### A table of density of states near the Fermi level, volume per atom and density for crystals that contain tellurium

I ran rVV10 calculations in the unnamed code for 11 crystals that contain tellurium, and the table below gives the density of states near the Fermi level, volume per atom and density that came out of them. I included the mean atomic mass, though it comes from the formula alone and not from the calculations.

```
crystal            DOS within 0.2 eV of the Fermi level (states/eV per atom)  volume per atom (Å³)  density (g/cm³)  mean atomic mass (u)
Ti2Te2C (I4/mmm)                                                         0.9                  23.0             5.23                  72.6
AlInTe2Se (R3m)                                                          0.3                  28.5             5.55                  95.2
Ge2Te3 (P-31m)                                                           0.5                  30.8             5.69                 105.6
Sn3Te2Se4 (P3m1)                                                         0.4                  28.9             5.91                 103.0
InGe2SbTe5 (P3m1)                                                        0.3                  31.5             5.97                 113.3
CdSnTeSe2 (R3m)                                                          0.5                  27.7             6.20                 103.3
VTe2 (CdI2 type)                                                         0.9                  26.6             6.37                 102.0
TaMoTe2S2 (P3m1)                                                         0.6                  23.0             7.17                  99.4
HfTeSe (C2/m)                                                            0.1                  28.8             7.39                 128.4
NbWTe4 (Cm)                                                              0.6                  27.2             8.02                 131.2
Re2TeS3 (P3m1)                                                           0.8                  20.2             8.18                  99.4
```

The volume per atom and the density of states near the Fermi level broadly run against each other here, so that a larger volume per atom usually comes with a lower density of states near the Fermi level. Not every pair fits, though. Ge2Te3 has a volume per atom of 30.8 Å³ and AlInTe2Se one of 28.5 Å³, so Ge2Te3 is the one with the larger volume per atom, and still its density of states near the Fermi level of 0.5 states/eV per atom is higher than the 0.3 states/eV per atom of AlInTe2Se. Averaged over the 4 crystals that contain selenium, the density of states near the Fermi level is 0.3 states/eV per atom, compared with 0.7 states/eV per atom for the rest.